Computed density and mean nearest-neighbour distance of crystals that contain gold

The density and mean nearest-neighbour distance shown here for 6 crystals that contain gold were obtained by calculation, with MS1 as the method and VASP 6.6.1 as the program.

| crystal | structure | density (g/cm³) | mean nearest-neighbour distance (Å) |
|---|---|---|---|
| SrGa2Au3 | P6/mmm | 11.2 | 2.76 |
| InAuTe2 | I-42d | 7.2 | 2.74 |
| CdAu2SiTe4 | I-42m | 7.2 | 2.64 |
| Au2Pt | Immm | 20.2 | 2.82 |
| AlAuTe2 | I-42d | 6.7 | 2.67 |
| GaAuTe2 | I-42d | 7.3 | 2.67 |

The density and the mean nearest-neighbour distance tend to move together. A higher density usually comes with a larger mean nearest-neighbour distance, but not in every case. The tendency does not always hold. For CdAu2SiTe4 the density is 7.2 g/cm³, for AlAuTe2 it is 6.7 g/cm³. The mean nearest-neighbour distance of CdAu2SiTe4 is 2.64 Å, which is smaller than the 2.67 Å of AlAuTe2.

Of all the crystals listed, Au2Pt has the highest density (20.2 g/cm³) and AlAuTe2 the lowest (6.7 g/cm³). The series AlAuTe2 6.7 g/cm³, GaAuTe2 7.3 g/cm³, InAuTe2 7.2 g/cm³ replaces one element by the next one down its group, but the density shows no steady trend.